# Reading a table of band gaps for crystals that contain oxygen

We calculated the band gaps of 11 crystals that contain oxygen with QSGW, running the calculations in VASP 6.6.1. The table gathers the results. Before these calculations, the crystal structures had been relaxed with a different method, PBEsol. The mean atomic mass is listed for convenience. It is taken from the formula, not from the calculations.

| crystal | band gap (eV) | mean atomic mass (u) |
|---|---|---|
| Ba2TiPbO6 (Fm-3m) | 4.022 | 63 |
| Ba2HfTiO6 (Fm-3m) | 5.048 | 60 |
| In2O3 (R-3c) | 3.621 | 56 |
| LaAl2BiO6 (P-3m1) | 4.215 | 50 |
| LiTaO3 (R3c) | 6.550 | 47 |
| ZnO (rock salt) | 3.780 | 41 |
| Ga2O3 (R-3c) | 5.990 | 37 |
| LaScAl2O6 (P-3m1) | 6.651 | 33 |
| Si3SnO8 (Cmmm) | 7.098 | 28 |
| ZrSi3O8 (Cmmm) | 6.389 | 25 |
| MgO (rock salt) | 9.055 | 20 |

As a rough rule, crystals with a higher mean atomic mass tend to have a smaller band gap. Not every pair follows this rule. Ba2HfTiO6 has a higher mean atomic mass than ZnO (60 u against 41 u), yet its band gap is larger: 5.048 eV against 3.780 eV. Judging by mean atomic mass alone, you might expect the trend to hold for Ba2TiPbO6 and In2O3, since Ba2TiPbO6 has the higher mean atomic mass (63 u against 56 u). It does not hold here either: the band gap of Ba2TiPbO6, 4.022 eV, is larger than the 3.621 eV found for In2O3. Of all the crystals listed, MgO has the largest band gap and In2O3 the smallest band gap, with 9.055 eV and 3.621 eV.